### Table of density and volume per atom for crystals of space group Imm2

The table lists the density and volume per atom of 10 crystals of space group Imm2, calculated with PBE in the unnamed code. Mean atomic masses come straight from the formula, not from the calculations.

```
crystal   density (g/cm³)  volume per atom (Å³)  mean atomic mass (u)
B                     2.0                   9.0                  10.8
LiF                   2.0                  10.9                  13.0
BP                    2.8                  12.4                  20.9
Be3Se2S               3.7                  16.4                  36.2
YbH3                  8.9                   8.2                  44.0
GaF                   3.2                  23.1                  44.4
Al2InAs3              4.3                  25.3                  65.6
TiTe2                 6.2                  27.2                 101.0
Ga3Bi2As              6.5                  30.0                 117.0
BaTe                  3.7                  60.0                 132.5
```

A higher density mostly goes with a higher mean atomic mass in this table. Against this tendency, YbH3 has a higher density than BaTe (8.9 g/cm³ against 3.7 g/cm³) and still a lower mean atomic mass (44.0 u against 132.5 u). Why is BaTe the less dense crystal when its atoms are heavier than those of YbH3? The volume per atom decides it. It is 60.0 Å³ for BaTe and 8.2 Å³ for YbH3, and since density is mean atomic mass over volume per atom, the larger volume wins.